The following table contains the calculated band gap and mean nearest-neighbour distance for 12 crystals of space group Pnc2 that contain oxygen. All values were obtained with PBEsol in VASP.

| crystal | band gap (eV) | mean nearest-neighbour distance (Å) |
|---|---|---|
| HfWO4 | 0.0 | 2.00 |
| TiWO4 | 0.0 | 1.94 |
| WMoO4 | 0.0 | 1.99 |
| VWO4 | 0.0 | 1.96 |
| Ti2TaNbO8 | 0.0 | 1.98 |
| TiVO4 | 0.0 | 1.86 |
| SnSiO4 | 2.4 | 1.79 |
| Y4S3O3 | 2.5 | 2.30 |
| SiGeO4 | 3.3 | 1.79 |
| TaAlO4 | 3.6 | 1.89 |
| LuTaO4 | 3.6 | 1.96 |
| ZrHfO4 | 4.4 | 2.03 |

The data gave no indication that the band gap and the mean nearest-neighbour distance were related.